# Mean nearest-neighbour distance and Poisson's ratio for a set of crystals of space group P3m1

Calculated with PET-MAD-S 1.6 in UPET 0.3.1, the mean nearest-neighbour distance and Poisson's ratio of 14 crystals of space group P3m1 are summarized in the following table.

| crystal | mean nearest-neighbour distance (Å) | Poisson's ratio |
|---|---|---|
| ScAlGaN3 | 2.102 | 0.2391 |
| In8Sb3As2P3 | 2.640 | 0.3007 |
| GeSnPb2 | 2.798 | 0.3281 |
| GaBN2 | 1.654 | 0.2820 |
| AlGa2InSb4 | 2.684 | 0.2657 |
| CdHg2Te3 | 2.841 | 0.3952 |
| ScIn5N6 | 2.145 | 0.3296 |
| Ga3InSb4 | 2.679 | 0.2565 |
| InBSbAs | 2.272 | 0.2530 |
| AlGa3P2N2 | 2.082 | 0.2676 |
| BeGeAs2 | 2.319 | 0.2169 |
| GeSn3C2 | 2.259 | 0.2800 |
| Al3In3PN5 | 2.000 | 0.3233 |
| Mg4TeSe3 | 2.602 | 0.3392 |

- Of all entries, CdHg2Te3 has the highest Poisson's ratio (0.3952) and BeGeAs2 the lowest (0.2169).
- The mean nearest-neighbour distance and the Poisson's ratio do not appear to be related in any systematic way here.
- A mean Poisson's ratio of 0.2622 is found for the 5 crystals that contain gallium, and one of 0.3073 for all others.

Some of these crystals exist only on paper, and calculations of this kind cannot tell whether all of them can be made.